# Films that contain molybdenum: work function, mean nearest-neighbour distance and surface energy

Here we give calculated work function, mean nearest-neighbour distance and surface energy for 10 films that contain molybdenum. All values come from PBEsol runs in the unnamed plane-wave code.

| crystal | crystal structure | film | work function (eV) | mean nearest-neighbour distance (Å) | surface energy (J/m²) |
|---|---|---|---|---|---|
| MoPb2(0001) | P6_222 | 5.0 Å | 3.9 | 2.767 | 0.2 |
| ZrHf2MoPb2(001) | Immm | 15.1 Å | 4.1 | 2.907 | 0.6 |
| W2MoSiGe5(001) | C2 | 13.5 Å | 4.4 | 2.527 | 1.4 |
| HfMoAs4(010) | Cm | 6.7 Å | 4.5 | 2.535 | 1.6 |
| Pd4Mo(10-11) | R-3m | 4.7 Å | 4.9 | 2.584 | 2.1 |
| WMo2Si6(001) | C222 | 6.6 Å | 4.4 | 2.518 | 2.3 |
| WMoSi3Ge(010) | Amm2 | 6.8 Å | 4.4 | 2.542 | 2.3 |
| MoSi2(110) | I4/mmm | 6.8 Å | 4.3 | 2.551 | 2.4 |
| Mo3P2C(10-10) | R32 | 4.7 Å | 4.4 | 2.191 | 2.4 |
| CoRu3Mo3(11-20) | R3m | 5.4 Å | 4.4 | 2.512 | 2.8 |

Broadly, a larger mean nearest-neighbour distance goes with a lower surface energy in this set. Despite a mean nearest-neighbour distance of 2.551 Å, larger than the 2.527 Å of W2MoSiGe5(001), MoSi2(110) has a surface energy of 2.4 J/m², which is higher than the 1.4 J/m² of W2MoSiGe5(001). W2MoSiGe5(001) and CoRu3Mo3(11-20) have nearly the same mean nearest-neighbour distance (2.527 Å and 2.512 Å) but clearly different surface energies (1.4 J/m² and 2.8 J/m²).